**Computed mean nearest-neighbour distance and minimum optical phonon frequency of selected crystals of space group Fd-3m**

This table collects calculated mean nearest-neighbour distance and minimum optical phonon frequency for 8 crystals of space group Fd-3m. All values come from PBE calculations carried out in VASP 6.6.1.

| crystal | mean nearest-neighbour distance (Å) | min. optical phonon at Γ (cm⁻¹) |
|---|---|---|
| V2Pb2O7 | 2.01 | -336.95 |
| Ga2Ge2O7 | 1.94 | -109.08 |
| PtS2 | 2.40 | 90.86 |
| LiRhO2 | 2.11 | 103.06 |
| LiIn | 2.99 | 123.63 |
| LiGa | 2.71 | 164.67 |
| NaRhO2 | 2.17 | 164.84 |
| LiAl | 2.75 | 266.73 |

As a rule, though not without exceptions, the crystals whose mean nearest-neighbour distance is larger also have the higher minimum optical phonon frequency. Compared with NaRhO2, LiIn has the larger mean nearest-neighbour distance (2.99 Å against 2.17 Å) and yet the lower minimum optical phonon frequency (123.63 cm⁻¹ against 164.84 cm⁻¹). In this table the highest minimum optical phonon frequency belongs to LiAl (266.73 cm⁻¹) and the lowest to V2Pb2O7 (-336.95 cm⁻¹). An imaginary phonon frequency is listed here as a negative number. Its presence shows that the structure, as given, is not stable.